Listed below are the volume per atom, Debye temperature, formation energy and Young's modulus of 7 crystals that contain lanthanum, as calculated with MACE-MPA-0+D3(BJ) in MACE 0.3.16.

```
crystal    structure  volume per atom (Å³)  elastic Debye temperature (K)  formation energy (eV/atom)  Young's modulus (GPa)
LaLuS3        P2_1/m                  24.7                          243.4                     −2.1900                  65.30
La2AsN         Fd-3m                  22.8                          279.0                     −1.4106                  97.72
La4C4S3O          Cm                  21.0                          252.2                     −1.3326                  55.63
LaScIn2O6      P-3m1                  14.4                          394.2                     −2.6449                 130.13
La2SeO6         C2/c                  14.3                          361.8                     −2.6407                 108.20
KLaHf2O6      P4/mmm                  13.8                          481.8                     −3.5357                 235.80
LaAlCu2O4       C2/m                  13.6                          359.1                     −2.1374                  97.45
```

The Debye temperature is highest for KLaHf2O6 (481.8 K) and lowest for LaLuS3 (243.4 K). In most cases, the Debye temperature is higher where the Young's modulus is higher. One deviation is seen for LaLuS3 compared with La4C4S3O: the Young's modulus is higher for LaLuS3 (65.30 GPa) than for La4C4S3O (55.63 GPa), whereas the Debye temperature of LaLuS3 (243.4 K) is lower than that of La4C4S3O (252.2 K).